For 12 crystals that contain oxygen I have computed the band gaps with PBEsol, using GPAW 26.7.0. The results are collected in the table below. Before these calculations, I relaxed the structures with a different method, r2SCAN. The column of mean atomic masses stands apart from the others: its values follow from the composition alone. The band gaps reported here come from PBEsol, which usually underestimates them compared with measurement.

| crystal | band gap (eV) | mean atomic mass (u) |
|---|---|---|
| LiTa2AgO6 (R3) | 2.2 | 57.3 |
| Cd2Sn3O8 (C2/m) | 1.2 | 54.5 |
| SiGeAs2O (P2_1) | 0.9 | 53.3 |
| Sr2TiPbO6 (P4/mmm) | 0.4 | 52.6 |
| GeSn3O8 (Pmmm) | 0.6 | 46.4 |
| ZrO2 (Pca2_1) | 3.6 | 41.1 |
| ZnO (rock salt) | 0.8 | 40.7 |
| Sr3ZrTi2O9 (Cmmm) | 2.1 | 39.6 |
| YScO3 (P3m1) | 3.5 | 36.4 |
| GeO2 (rutile) | 1.4 | 34.9 |
| V2MoO8 (Cmm2) | 0.6 | 29.6 |
| TiO2 (Pbca) | 2.1 | 26.6 |

The band gap gives little indication of the mean atomic mass here. The two do not appear to be related in any clear way.